What follows are calculated band gaps for 11 crystals of space group Fm-3m. I did the calculations in VASP at the r2SCANh level. Before these calculations I had relaxed the crystal structures with PBEsol. The column with the mean atomic mass is taken from the formula, not from the calculations.

| crystal | mean atomic mass (u) | band gap (eV) |
|---|---|---|
| Li3Bi | 57 | 1.1 |
| Sr2ZrHfO6 | 54 | 4.9 |
| Na2LiScF6 | 21 | 8.1 |
| Ba2HfTiO6 | 60 | 3.8 |
| Li3Sb | 36 | 1.5 |
| NaPF6 | 21 | 9.3 |
| ScPb2SbO6 | 68 | 3.9 |
| Na2ScAgF6 | 31 | 3.2 |
| Cs2TeCl6 | 67 | 3.4 |
| Li3As | 24 | 2.1 |
| Ca6GeSnO2 | 46 | 0.5 |

As far as I can tell, knowing the mean atomic mass of a crystal in this set tells you little about its band gap.